## Films with (010) faces: mean nearest-neighbour distance, surface energy, ionisation energy and minimum direct gap

The 14 films with (010) faces in the table below are compared by their mean nearest-neighbour distance, surface energy, ionisation energy and minimum direct gap, which were computed with the unnamed plane-wave code at the r2SCAN+D3(BJ) level.

```
crystal	crystal structure	film	mean nearest-neighbour distance (Å)	surface energy (J/m²)	ionisation energy (eV)	minimum direct gap (eV)
Sc4AlGaN6(010)	C2/m	13.8 Å	2.098	3.184	3.40	0.945
Lu3InN4(010)	C2/m	8.3 Å	2.223	2.836	3.50	0.595
BaSe2(010)	C2/c	9.6 Å	2.676	0.690	4.45	1.239
In5AsP3N(010)	Imm2	6.1 Å	2.428	0.901	4.90	0.273
MgZnO2(010)	C2/m	7.5 Å	2.030	2.384	4.91	1.415
Ag2GeTeS2(010)	Imm2	17.8 Å	2.367	0.417	5.15	0.513
SrAgBiSe3(010)	P2_1/m	4.2 Å	2.693	0.550	5.32	1.918
GaIn2AsP2(010)	Cc	18.5 Å	2.429	0.838	5.35	1.376
Zn2SiO4(010)	Pbam	9.4 Å	1.823	1.399	5.77	2.635
Al2GaAsP2(010)	Imm2	3.9 Å	2.303	0.873	5.85	2.386
KNa2Cl3(010)	Immm	11.8 Å	2.829	0.228	6.69	5.782
NbAlO4(010)	Pbcn	16.9 Å	1.844	1.494	7.11	3.173
YTaO4(010)	P2/c	11.1 Å	1.953	1.016	7.89	4.819
SiGeO4(010)	Cmmm	12.2 Å	1.785	1.490	8.12	3.213
```

Of all the crystals in the table, Sc4AlGaN6(010) has the highest surface energy at 3.184 J/m², while KNa2Cl3(010) has the lowest surface energy at 0.228 J/m². There is a tendency in the table for a larger mean nearest-neighbour distance to go together with a lower surface energy, even if not every crystal fits it.

Sc4AlGaN6(010) does not follow this trend, however: its mean nearest-neighbour distance is larger than that of Zn2SiO4(010) (2.098 Å against 1.823 Å), yet its surface energy, 3.184 J/m², is higher than the 1.399 J/m² of Zn2SiO4(010). Another case that goes against the trend involves Lu3InN4(010) and YTaO4(010), where the mean nearest-neighbour distance of Lu3InN4(010) (2.223 Å) is larger than that of YTaO4(010) (1.953 Å), while the surface energy of Lu3InN4(010), at 2.836 J/m², is higher than that of YTaO4(010), at 1.016 J/m².